### Band gap, effective electron mass and effective hole mass for a set of crystals that contain selenium

Here you will find 9 crystals that contain selenium with their band gap, effective electron mass and effective hole mass, each value calculated using LDA as implemented in VASP. The crystal structures were relaxed beforehand with r2SCAN, a different method from the one used for the values here.

| crystal | band gap (eV) | electron mass (mₑ) | hole mass (mₑ) |
|---|---|---|---|
| Cd5Te4Se (I-4m2) | 0.35 | 0.03 | 0.09 |
| ZnCd7Se8 (P3m1) | 0.35 | 0.04 | 0.13 |
| MgInAsSe (R3m) | 0.43 | 0.05 | 0.11 |
| MgZn2Te2Se (Cm) | 0.79 | 0.11 | 0.27 |
| Zn8Te7Se (Pmm2) | 0.84 | 0.08 | 0.18 |
| BeCdSeS (Pmm2) | 1.37 | 0.17 | 0.33 |
| BaYSe2F (P4/mmm) | 1.43 | 0.32 | 0.43 |
| Cu2B2SeS3 (C2) | 1.50 | 0.44 | 0.46 |
| Mg6SeS5 (P-62m) | 3.02 | 0.40 | 0.53 |

A mean band gap of 1.96 eV is found for the 3 crystals that contain sulfur, against 0.70 eV for the remaining ones. There is a general tendency for a larger band gap to go with a larger effective electron mass. Do not expect it to hold for every pair. The trend does not hold for Zn8Te7Se compared with MgZn2Te2Se. Although Zn8Te7Se has the larger band gap, 0.84 eV against 0.79 eV, its effective electron mass of 0.08 mₑ is smaller than the 0.11 mₑ of MgZn2Te2Se.